**Calculated effective hole mass, formation energy, band gap and volume per atom of crystals that contain zirconium**

This table gives effective hole mass, formation energy, band gap and volume per atom for 7 crystals that contain zirconium. They were computed in SIESTA at the WC level.

```json
[
  {"crystal": "ZrHgN2", "structure": "R-3m", "hole mass (mₑ)": 0.56, "formation energy (eV/atom)": -0.7588, "band gap (eV)": 0.533, "volume per atom (Å³)": 13.2},
  {"crystal": "Zr2HfTiS6O2", "structure": "C2", "hole mass (mₑ)": 0.68, "formation energy (eV/atom)": -1.7762, "band gap (eV)": 0.560, "volume per atom (Å³)": 21.3},
  {"crystal": "ZrSiC2", "structure": "P6_3mc", "hole mass (mₑ)": 0.76, "formation energy (eV/atom)": -0.0147, "band gap (eV)": 0.795, "volume per atom (Å³)": 13.3},
  {"crystal": "ZrTiPb2O6", "structure": "R3m", "hole mass (mₑ)": 0.54, "formation energy (eV/atom)": -2.5532, "band gap (eV)": 2.494, "volume per atom (Å³)": 13.3},
  {"crystal": "Zr2HfPb3O9", "structure": "Pm", "hole mass (mₑ)": 0.55, "formation energy (eV/atom)": -2.6471, "band gap (eV)": 2.524, "volume per atom (Å³)": 14.4},
  {"crystal": "BaZr2SnO6", "structure": "Amm2", "hole mass (mₑ)": 2.86, "formation energy (eV/atom)": -3.0472, "band gap (eV)": 3.123, "volume per atom (Å³)": 14.6},
  {"crystal": "Mg2ZrO4", "structure": "spinel", "hole mass (mₑ)": 1.75, "formation energy (eV/atom)": -3.1061, "band gap (eV)": 4.462, "volume per atom (Å³)": 11.6}
]
```

The volume per atom is largest for Zr2HfTiS6O2 (21.3 Å³) and smallest for Mg2ZrO4 (11.6 Å³). No clear connection between the volume per atom and the band gap appears in these data. ZrHgN2 and ZrTiPb2O6 show that a similar volume per atom need not mean a similar band gap. The volumes per atom are 13.2 Å³ and 13.3 Å³, the band gaps 0.533 eV and 2.494 eV.